# Effective hole mass and effective electron mass for a set of crystals of space group P3m1

Listed: effective hole mass and effective electron mass of 9 crystals of space group P3m1, computed with r2SCAN in GPAW. Structures were relaxed beforehand with PBE+D3(BJ), not with the method used here.

| crystal | hole mass (mₑ) | electron mass (mₑ) |
|---|---|---|
| GaInTeSe | 0.142 | 0.091 |
| Ga4In4Se7S | 0.241 | 0.122 |
| Ga2In2Se3S | 0.261 | 0.132 |
| In4SeS3 | 0.290 | 0.152 |
| CuI | 0.730 | 0.239 |
| Al4SeS3 | 0.584 | 0.514 |
| Al3Ga5Se8 | 0.382 | 0.534 |
| Ga4SeS3 | 0.394 | 0.536 |
| PtSnS4 | 1.056 | 0.539 |

Where the effective hole mass is larger, the effective electron mass is usually larger as well. Against this trend, the effective electron mass of CuI (0.239 mₑ) is smaller than that of Al3Ga5Se8 (0.534 mₑ), even though the effective hole mass of CuI (0.730 mₑ) is larger than that of Al3Ga5Se8 (0.382 mₑ). Averaged over the 4 crystals that contain indium, the effective electron mass is 0.124 mₑ. Over the remaining crystals it is 0.472 mₑ.